The minimum direct gap, mean nearest-neighbour distance and density of 8 crystals of space group P-43m were determined by WC calculations in GPAW and are presented below. Unlike the other columns, the mean atomic mass is determined by the formula alone and not by the calculations.

| crystal | minimum direct gap (eV) | mean nearest-neighbour distance (Å) | mean atomic mass (u) | density (g/cm³) |
|---|---|---|---|---|
| Si3P4 | 0.39 | 2.2790 | 30 | 2.70 |
| Si3C5 | 1.31 | 1.7345 | 18 | 3.27 |
| GaB3P4 | 0.23 | 2.0490 | 28 | 3.43 |
| AlIn3P4 | 1.18 | 2.4430 | 62 | 4.29 |
| Si3As4 | 0.46 | 2.4049 | 55 | 4.29 |
| Ga3AlAs4 | 0.68 | 2.4596 | 67 | 4.84 |
| TaCu3S4 | 2.31 | 2.3222 | 62 | 5.11 |
| AlIn3As4 | 0.18 | 2.5341 | 84 | 5.23 |

- The largest mean nearest-neighbour distance in the table, 2.5341 Å, belongs to AlIn3As4, and the smallest, 1.7345 Å, to Si3C5.
- In general, the mean atomic mass is higher where the mean nearest-neighbour distance is larger, although the relation is not strict.
- This tendency is not without exceptions. Although Si3As4 has the larger mean nearest-neighbour distance (2.4049 Å against 2.3222 Å for TaCu3S4), its mean atomic mass of 55 u is lower than that of TaCu3S4, 62 u.